The following table contains calculated values of mean nearest-neighbour distance and band gap for 9 crystals that contain indium. The calculations were carried out in SIESTA with PBEsol+D3(BJ). The mean atomic mass is not calculated in the same way as the other columns. It is obtained from the formula alone.

<table>
<tr><th>crystal</th><th>mean nearest-neighbour distance (Å)</th><th>mean atomic mass (u)</th><th>band gap (eV)</th></tr>
<tr><td>AlGaIn4As5P (Cm)</td><td>2.5101</td><td>80</td><td>0.3</td></tr>
<tr><td>In4BiSbP2 (Pmm2)</td><td>2.6437</td><td>106</td><td>0.0</td></tr>
<tr><td>In3BP4 (P-43m)</td><td>2.2264</td><td>60</td><td>0.5</td></tr>
<tr><td>ZnIn2S4 (spinel)</td><td>2.4307</td><td>60</td><td>1.4</td></tr>
<tr><td>GaIn3P4 (R3m)</td><td>2.4625</td><td>67</td><td>0.6</td></tr>
<tr><td>AlInP2 (P-4m2)</td><td>2.4122</td><td>51</td><td>1.5</td></tr>
<tr><td>AlIn2Sb3 (I-4m2)</td><td>2.7318</td><td>104</td><td>0.4</td></tr>
<tr><td>In2S3 (R-3c)</td><td>2.5499</td><td>65</td><td>0.5</td></tr>
<tr><td>Al3InO6 (R3)</td><td>1.8945</td><td>29</td><td>3.6</td></tr>
</table>

When the crystals are compared in pairs, the one with the higher mean atomic mass usually has the smaller band gap. Not all crystals follow the trend, as GaIn3P4 and In3BP4 show. The mean atomic mass is higher for GaIn3P4 (67 u versus 60 u), but the band gap of GaIn3P4, 0.6 eV, is larger than that of In3BP4, 0.5 eV. Of all crystals in the table, Al3InO6 has the largest band gap, 3.6 eV, while In4BiSbP2 has the smallest band gap, 0.0 eV.